So what's in the table: 11 crystals of space group Pm-3m that contain nitrogen, with lattice parameter a, formation energy and density for each, worked out using r2SCAN in VASP 6.6.1.

| crystal | a (Å) | formation energy (eV/atom) | density (g/cm³) |
|---|---|---|---|
| YSc3N | 4.6528 | -0.5839 | 3.9 |
| Zr3VN4 | 4.5263 | -1.8047 | 6.8 |
| Th3YN4 | 5.1139 | -1.8273 | 10.4 |
| La3YN4 | 5.2125 | -1.6365 | 6.6 |
| Sm3InN | 5.0018 | -0.9686 | 7.7 |
| ScHf3N4 | 4.5050 | -2.0941 | 11.6 |
| La3AlN | 5.0952 | -0.9203 | 5.7 |
| ThY3N4 | 4.9773 | -1.9652 | 7.5 |
| Al4P3N | 4.8480 | -0.2543 | 3.1 |
| TaNb3N4 | 4.4377 | -0.9993 | 9.8 |
| La4As3N | 6.0256 | -1.5357 | 6.0 |

The range of formation energy runs from -2.0941 eV/atom for ScHf3N4 up to -0.2543 eV/atom for Al4P3N. Formation energy and density mostly pull in opposite directions in this table. One exception is Sm3InN against La3YN4: Sm3InN has the higher formation energy (-0.9686 eV/atom versus -1.6365 eV/atom), but its density is higher, 7.7 g/cm³ versus 6.6 g/cm³. With formation energy at -1.8047 eV/atom and -1.8273 eV/atom, Zr3VN4 and Th3YN4 are practically twins there, but not in density, where they have 6.8 g/cm³ and 10.4 g/cm³.